## The density, mean nearest-neighbour distance and band gap of crystals of three elements from calculation

For 8 crystals of three elements I computed the density, mean nearest-neighbour distance and band gap with LDA. The calculations were carried out in VASP, and the table summarizes the results. The mean atomic mass follows from the formula and does not depend on the calculations.

```json
[
  {"crystal": "Ta3WC4", "structure": "C2/m", "density (g/cm³)": 15.060, "mean nearest-neighbour distance (Å)": 2.17, "band gap (eV)": 0.000, "mean atomic mass (u)": 96.8},
  {"crystal": "PdWGe", "structure": "P-62m", "density (g/cm³)": 13.717, "mean nearest-neighbour distance (Å)": 2.46, "band gap (eV)": 0.000, "mean atomic mass (u)": 121.0},
  {"crystal": "TiMoN2", "structure": "P6_3/mmc", "density (g/cm³)": 7.535, "mean nearest-neighbour distance (Å)": 2.12, "band gap (eV)": 0.000, "mean atomic mass (u)": 43.0},
  {"crystal": "GeSnO4", "structure": "Cmmm", "density (g/cm³)": 6.702, "mean nearest-neighbour distance (Å)": 1.91, "band gap (eV)": 1.205, "mean atomic mass (u)": 42.6},
  {"crystal": "ZrSi3O8", "structure": "P2/m", "density (g/cm³)": 4.742, "mean nearest-neighbour distance (Å)": 1.81, "band gap (eV)": 1.224, "mean atomic mass (u)": 25.3},
  {"crystal": "LaMgSi", "structure": "I4_1md", "density (g/cm³)": 4.391, "mean nearest-neighbour distance (Å)": 2.79, "band gap (eV)": 0.000, "mean atomic mass (u)": 63.8},
  {"crystal": "MgAl2O4", "structure": "spinel", "density (g/cm³)": 3.638, "mean nearest-neighbour distance (Å)": 1.91, "band gap (eV)": 5.483, "mean atomic mass (u)": 20.3},
  {"crystal": "Mg2SeS", "structure": "R-3m", "density (g/cm³)": 3.631, "mean nearest-neighbour distance (Å)": 2.62, "band gap (eV)": 1.876, "mean atomic mass (u)": 39.9}
]
```

The mean band gap is 2.637 eV among the 3 crystals that contain oxygen and 0.375 eV among those that do not. I observe a general tendency for the mean atomic mass to be lower in crystals whose band gap is larger, with some exceptions. This does not hold for Mg2SeS and ZrSi3O8. Although Mg2SeS has the larger band gap (1.876 eV against 1.224 eV), its mean atomic mass (39.9 u) is higher than that of ZrSi3O8 (25.3 u).

It is well established that LDA tends to give band gaps below the measured values.